**Table of formation energy and volume per atom for crystals that contain selenium**

Please find below the formation energy and volume per atom of 12 crystals that contain selenium, which I calculated with LDA in GPAW.

```
crystal        structure  formation energy (eV/atom)  volume per atom (Å³)
LiGaSeS       I2_12_12_1                      -1.000                20.704
TaMoSe2S2           P3m1                      -0.966                18.753
ZnCd2SeS2             Cm                      -0.691                22.817
Ga2SeS            P6_3mc                      -0.628                22.241
Ga2SeS             P-6m2                      -0.628                22.185
Pb3SeS2            P-3m1                      -0.584                25.675
Sn2Pb2SeS3          Fmm2                      -0.539                24.709
GaInSe2           P6_3mc                      -0.496                25.633
Cd4TeSe3              Cm                      -0.484                28.319
Al2TeSe             P3m1                      -0.474                26.707
CdCu2SnSe2S2        Fmm2                      -0.420                21.572
Ga2TeSe            P-6m2                      -0.403                26.151
```

Crystals with a higher formation energy tend, on the whole, to have a larger volume per atom as well. This does not hold for CdCu2SnSe2S2 and Pb3SeS2. The formation energy of CdCu2SnSe2S2 is higher, at -0.420 eV/atom against -0.584 eV/atom, but its volume per atom is smaller, at 21.572 Å³ against 25.675 Å³. Of the crystals in the table, 8 contain sulfur. Their mean volume per atom is 22.332 Å³, while that of the others is 26.703 Å³.

I should add that these calculations say nothing about whether every one of these crystals can be made. Some are known only on paper.